Calculated ionisation energy and effective hole mass of single layers

Calculated with r2SCAN in the unnamed plane-wave code, the ionisation energy and effective hole mass of 9 single layers are collected in the table below.

| crystal | ionisation energy (eV) | hole mass (mₑ) |
|---|---|---|
| LaTe2I2 | 5.953 | 3.709 |
| Zr3TiS8 | 6.658 | 0.254 |
| ZrPtSn2Se4S4 | 6.281 | 0.458 |
| LiNbCl6 | 7.860 | 2.235 |
| ZrTe2I2 | 5.588 | 1.939 |
| Zr3HfS8 | 6.795 | 0.279 |
| HfSe2 | 5.935 | 0.199 |
| CrClO | 6.471 | 0.893 |
| CrBrO | 6.034 | 0.822 |

Of all entries, LaTe2I2 has the largest effective hole mass at 3.709 mₑ, while HfSe2 has the smallest at 0.199 mₑ. In this set, knowing the ionisation energy of a crystal says little about its effective hole mass. LaTe2I2 and HfSe2 have nearly the same ionisation energy (5.953 eV and 5.935 eV) but clearly different effective hole masses (3.709 mₑ and 0.199 mₑ). Mean effective hole mass: 0.330 mₑ for the 3 crystals that contain sulfur, 1.633 mₑ for all others.